## Crystals of space group R-3m that contain ruthenium: volume per atom and density

We ran PET-OMat-S calculations in UPET 0.3.1 for 11 crystals of space group R-3m that contain ruthenium. The table shows the resulting volume per atom and density. The column with mean atomic mass is not a result of the calculations. It follows directly from the formula.

\begin{tabular}{lrrr}
\hline
crystal & volume per atom (Å³) & mean atomic mass (u) & density (g/cm³) \\
\hline
CoNi2Ru & 11.767 & 69 & 9.79 \\
CoRu & 12.419 & 80 & 10.70 \\
Cu5Ru2 & 12.590 & 74 & 9.80 \\
CoRu3 & 13.173 & 91 & 11.41 \\
Al4NiIrRu2 & 13.177 & 70 & 8.84 \\
CoRu4 & 13.312 & 93 & 11.56 \\
MnRu3 & 14.033 & 90 & 10.59 \\
RuRe & 14.470 & 144 & 16.48 \\
Ru3W2 & 14.845 & 134 & 15.01 \\
Al4CoRu & 15.969 & 45 & 4.64 \\
La2Al3Ru & 20.962 & 77 & 6.07 \\
\hline
\end{tabular}

The density spans from 4.64 g/cm³ for Al4CoRu to 16.48 g/cm³ for RuRe. Crystals with a higher mean atomic mass tend to have a higher density as well.

The trend is not strict. For La2Al3Ru the mean atomic mass is 77 u, for CoNi2Ru it is 69 u. So La2Al3Ru has the higher mean atomic mass. But the density of La2Al3Ru (6.07 g/cm³) is lower than that of CoNi2Ru (9.79 g/cm³). Here the atomic mass does not decide the result. The atoms of La2Al3Ru are heavier, yet it is the less dense crystal. Each atom has 20.962 Å³ of space, against 11.767 Å³ in CoNi2Ru. Since density is mean atomic mass over volume per atom, that is the reason.